**Calculated formation energy and lattice parameter a for crystals with the cubic Laves structure**

The table gives formation energy and lattice parameter a of 6 crystals with the cubic Laves structure. These are calculated values, obtained with optB88-vdW in CP2K 2026.2.

```
crystal  formation energy (eV/atom)  a (Å)
CaAl2                        -0.406  8.012
YAl2                         -0.581  7.864
TaZn2                        -0.034  7.123
NbZn2                        -0.127  7.148
ZrZn2                        -0.270  7.409
LaAl2                        -0.522  8.199
```

The lattice parameter a ranges from 7.123 Å for TaZn2 to 8.199 Å for LaAl2. The trend is negative. Crystals whose lattice parameter a is larger usually show a lower formation energy. CaAl2 and YAl2 do not fit. With 8.012 Å against 7.864 Å, CaAl2 has the larger lattice parameter a. Its formation energy, -0.406 eV/atom, is nonetheless higher than that of YAl2, -0.581 eV/atom.